For 15 crystals of space group Pm that contain tellurium, I give the density, lattice parameter b, lattice parameter a and formation energy below. These are calculated values, obtained with PBE+D3(BJ) as implemented in GPAW 26.7.0.

| crystal | density (g/cm³) | b (Å) | a (Å) | formation energy (eV/atom) |
|---|---|---|---|---|
| W3MoTe7S | 9.233 | 3.43 | 6.170 | -0.18 |
| W2Mo2TeSe7 | 8.444 | 3.31 | 6.707 | -0.55 |
| Hf4Te3S5 | 7.056 | 3.71 | 6.400 | -1.36 |
| Mo4Te2SeS5 | 6.327 | 3.25 | 5.596 | -0.77 |
| WMo3Te7Se | 8.449 | 3.44 | 6.240 | -0.24 |
| InSb3Te4Se2 | 6.528 | 4.17 | 7.229 | -0.21 |
| TiSnTe2S2 | 5.367 | 3.61 | 6.229 | -0.65 |
| WMo3Te8 | 8.550 | 3.47 | 6.310 | -0.22 |
| Al5Ga2InTe3Se5 | 4.434 | 3.91 | 6.764 | -0.47 |
| TaRe2WTe8 | 9.943 | 3.47 | 6.284 | -0.13 |
| TiRe2WTe8 | 9.386 | 3.44 | 6.318 | -0.18 |
| GaSb3Te5Se | 6.559 | 4.11 | 7.265 | -0.17 |
| W3MoTe8 | 9.461 | 3.48 | 6.275 | -0.13 |
| W3MoTe5Se3 | 9.183 | 3.38 | 6.163 | -0.27 |
| W3SnTe3Se5 | 8.659 | 3.44 | 6.257 | -0.17 |

On the whole, the lattice parameter b follows the lattice parameter a: a larger lattice parameter a mostly comes with a larger lattice parameter b. W2Mo2TeSe7 and TiSnTe2S2 do not fit the tendency. With 6.707 Å against 6.229 Å, W2Mo2TeSe7 has the larger lattice parameter a, while its lattice parameter b of 3.31 Å is smaller than the 3.61 Å of TiSnTe2S2. Averaged over the 9 crystals that contain tungsten, the lattice parameter b is 3.43 Å, against 3.79 Å for the rest. Caveat: calculations of this kind say nothing about whether all of these crystals can be made, and some have only been described on paper.